Listed here are 14 crystals that contain iridium together with their density, Drude plasma energy and product of resistivity and mean free path, each obtained from a PBE calculation in VASP. Because PBE usually overestimates volumes slightly, the densities it gives are slightly too low.

```
crystal             density (g/cm³)  Drude plasma energy (eV)  resistivity × mean free path (×10⁻¹⁶ Ω m²)
Al4CuIr (I422)                  6.5                     5.685                                      11.275
LiAl2Ir (Heusler)               7.6                     7.016                                       8.545
Al3Rh2Ir (P-3m1)                9.8                     4.689                                      16.849
IrTe2 (CdI2 type)               9.8                     4.699                                      13.680
Co2NiIr (P3m1)                 12.6                     5.476                                       7.041
Co2AgIr (P3m1)                 12.7                     5.403                                       8.626
NbIrRu2 (Heusler)              13.3                     5.931                                       5.253
Co2RhIr (R-3m)                 13.3                     7.089                                       4.429
NiIrRu (P3m1)                  14.7                     6.914                                       4.855
IrRu3 (Cu3Au type)             14.7                     9.411                                       4.229
IrMo (R-3m)                    15.9                     8.190                                       5.447
CoIr (C2/m)                    16.3                     5.511                                       5.919
NiIr (P4/mmm)                  16.3                     7.147                                       4.790
AgIr3 (Cu3Au type)             18.7                     6.176                                       5.066
```

- No crystal here exceeds AgIr3 in density, and none falls below Al4CuIr, whose value of 6.5 g/cm³ compares with 18.7 g/cm³ for AgIr3.
- Sorting the table by density shows the product of resistivity and mean free path changing in the opposite direction in most cases, if not in all.
- Not every pair follows it, however. For CoIr the density is 16.3 g/cm³ and for Co2RhIr it is 13.3 g/cm³, so CoIr has the higher density, but its product of resistivity and mean free path of 5.919 ×10⁻¹⁶ Ω m² is larger than the 4.429 ×10⁻¹⁶ Ω m² found for Co2RhIr.
- Averaged over the 3 crystals that contain aluminium, the density is 8.0 g/cm³, against 14.4 g/cm³ for the rest.